What follows are 10 crystals that contain ruthenium with their formation energy and density of states near the Fermi level. Every value comes from our own PBE calculations in CP2K 2026.2.

| crystal | formation energy (eV/atom) | DOS within 0.2 eV of the Fermi level (states/eV per atom) |
|---|---|---|
| Ni3RuN (C2/m) | 0.1568 | 0.785 |
| Pt4Ru (I4/mmm) | −0.0124 | 1.236 |
| NbCo3Ru3Mo (Pm) | −0.0672 | 0.917 |
| TiNb3Ru5W (Pm) | −0.2636 | 0.653 |
| TaRu (CsCl type) | −0.2896 | 1.527 |
| TiTaNb3Ru5 (Pm) | −0.3722 | 0.537 |
| Al2CuRu (Cmme) | −0.4888 | 0.492 |
| Al3NiRu (I4mm) | −0.6011 | 0.319 |
| IrRuSi2 (Pmn2_1) | −0.6240 | 0.328 |
| Al2NiRu (Heusler) | −0.6693 | 0.411 |

There is a rough trend in the table: a higher formation energy mostly comes with a higher density of states near the Fermi level. For Ni3RuN and TaRu the rule breaks down. The formation energy is 0.1568 eV/atom for Ni3RuN and −0.2896 eV/atom for TaRu, while the density of states near the Fermi level is 0.785 states/eV per atom for Ni3RuN and 1.527 states/eV per atom for TaRu, so the density of states near the Fermi level of Ni3RuN is lower. A further exception comes from comparing Al3NiRu with Al2NiRu. For formation energy, Al3NiRu reaches −0.6011 eV/atom and Al2NiRu reaches −0.6693 eV/atom, so the formation energy of Al3NiRu is higher. Even so, the density of states near the Fermi level of Al3NiRu (0.319 states/eV per atom) is lower than that of Al2NiRu (0.411 states/eV per atom). A calculation like this cannot show whether each crystal can be made, and a few of them are known only on paper.